### Table of maximum atomic spin moment and defect formation energy for point defects in crystals that contain antimony

Values of maximum atomic spin moment and defect formation energy for 6 point defects in crystals that contain antimony are given below. They were computed with VASP using PBE.

| crystal | crystal structure | defect | max. spin moment of an atom (μB) | defect formation energy (eV) |
|---|---|---|---|---|
| Rb4FeSbCl12 | P4/mmm | Cl vacancy (site 2 of 4), cell of 35 atoms | 3.75 | 1.16 |
| Ta3Mn3Sb2 | Pmm2 | Ta-on-Sb antisite (site 1 of 2), cell of 32 atoms | 2.53 | 0.11 |
| InNi2SbO6 | R3 | Sb-on-Ni antisite (site 2 of 2), cell of 40 atoms | 1.53 | 1.12 |
| FeSb3 | Im-3 | Sb vacancy, cell of 31 atoms | 1.52 | 2.02 |
| Al2SbAs | Cm | Sb vacancy (site 1 of 2), cell of 31 atoms | 0.10 | 3.21 |
| AlInSbP | Pmm2 | Sb vacancy, cell of 31 atoms | 0.05 | 1.93 |

Of all entries, the Sb vacancy in Al2SbAs has the highest defect formation energy, at 3.21 eV, and the Ta-on-Sb antisite in Ta3Mn3Sb2 the lowest, at 0.11 eV. A higher defect formation energy mostly goes with a smaller maximum atomic spin moment. The Cl vacancy in Rb4FeSbCl12 and the Ta-on-Sb antisite in Ta3Mn3Sb2 do not follow this tendency. The defect formation energy of the Cl vacancy in Rb4FeSbCl12 is higher (1.16 eV vs. 0.11 eV), yet its maximum atomic spin moment is larger than that of the Ta-on-Sb antisite in Ta3Mn3Sb2 (3.75 μB vs. 2.53 μB). All defects are neutral, and defect energies are given relative to the pure elements as the source and sink of atoms.